Computed electron affinity, ionisation energy and minimum direct gap of films that contain arsenic

Calculations with PBE+D3 in GPAW 26.7.0 supplied the electron affinity, ionisation energy and minimum direct gap shown for the 8 films that contain arsenic in this table. Structural relaxation was done separately, with PBEsol, prior to the calculations reported here.

| crystal | crystal structure | film | electron affinity (eV) | ionisation energy (eV) | minimum direct gap (eV) |
|---|---|---|---|---|---|
| BiAsO4(001) | I4_1/a | 5.8 Å | 4.22 | 6.83 | 2.81 |
| Cd2AsCl(11-20) | P3m1 | 4.4 Å | 3.62 | 5.45 | 2.12 |
| Mg2AsCl(11-20) | R3m | 4.4 Å | 3.63 | 5.44 | 2.07 |
| Hg2AsI(11-20) | R3m | 6.8 Å | 3.71 | 5.39 | 1.68 |
| AlAs(110) | zinc blende | 6.0 Å | 5.08 | 5.34 | 0.55 |
| AlGa2As2P(100) | I-4m2 | 5.9 Å | 4.96 | 5.20 | 0.69 |
| GaInSbAs(11-20) | P3m1 | 4.3 Å | 3.76 | 5.18 | 1.42 |
| Ga2AsP(110) | I-42d | 17.7 Å | 4.14 | 5.09 | 1.26 |

Crystals with a larger minimum direct gap tend to have a higher ionisation energy as well, though the trend is not strict. Not every pair follows it, however. For GaInSbAs(11-20) the minimum direct gap is 1.42 eV and for AlAs(110) it is 0.55 eV, so GaInSbAs(11-20) has the larger minimum direct gap, but its ionisation energy of 5.18 eV is lower than the 5.34 eV found for AlAs(110). Separating out the 3 crystals that contain gallium gives a mean ionisation energy of 5.16 eV for that group and 5.69 eV for the remainder. The ionisation energy ranges from 5.09 eV for Ga2AsP(110) to 6.83 eV for BiAsO4(001).